Using the unnamed code and r2SCAN, we calculated the maximum gap near the Fermi level and maximum atomic spin moment for 14 point defects in crystals that contain sodium, and the table shows the results. The crystal structures were relaxed beforehand with PBEsol, a different method from the one used for these values.

| crystal | crystal structure | defect | max. gap near the Fermi level (eV) | max. spin moment of an atom (μB) |
|---|---|---|---|---|
| NaCu7O4 | C2/m | F-doped, cell of 24 atoms | 0.6 | 0.12 |
| Na2Cu2TeO6 | C2/m | Ta-doped, cell of 44 atoms | 0.9 | 0.65 |
| KNaTa2O6 | P4/mmm | N-doped, cell of 40 atoms | 1.0 | 0.59 |
| Na3VO4 | I-42m | V vacancy, cell of 31 atoms | 1.2 | 0.19 |
| NaLiAsPN4 | I-4 | S-doped, cell of 32 atoms | 1.5 | 0.16 |
| NaV3O8 | P2_1/m | O vacancy (site 6 of 8), cell of 47 atoms | 1.5 | 0.71 |
| Na2WO4 | spinel | W vacancy, cell of 55 atoms | 2.5 | 1.37 |
| Na6MnCl8 | Fm-3m | Na vacancy, cell of 29 atoms | 2.6 | 4.01 |
| Na2AlNiF7 | Imma | Li interstitial, cell of 45 atoms | 2.7 | 1.57 |
| Na6WSnO8 | P2 | Na vacancy (site 2 of 6), cell of 31 atoms | 3.1 | 0.27 |
| NaLiNb2O6 | R3 | Cl-doped, cell of 40 atoms | 3.1 | 0.21 |
| Na4TiP2O9 | Cmme | Mg-doped, cell of 32 atoms | 3.8 | 0.43 |
| PaNa3F8 | I4/mmm | F vacancy, cell of 23 atoms | 5.1 | 0.54 |
| K2NaAlF6 | Fm-3m | Zn-doped, cell of 40 atoms | 7.3 | 0.28 |

Of all the crystals here, the Na vacancy in Na6MnCl8 has the largest maximum atomic spin moment (4.01 μB) and F-doped NaCu7O4 the smallest (0.12 μB). Knowing the maximum atomic spin moment of a crystal here tells you little about its maximum gap near the Fermi level.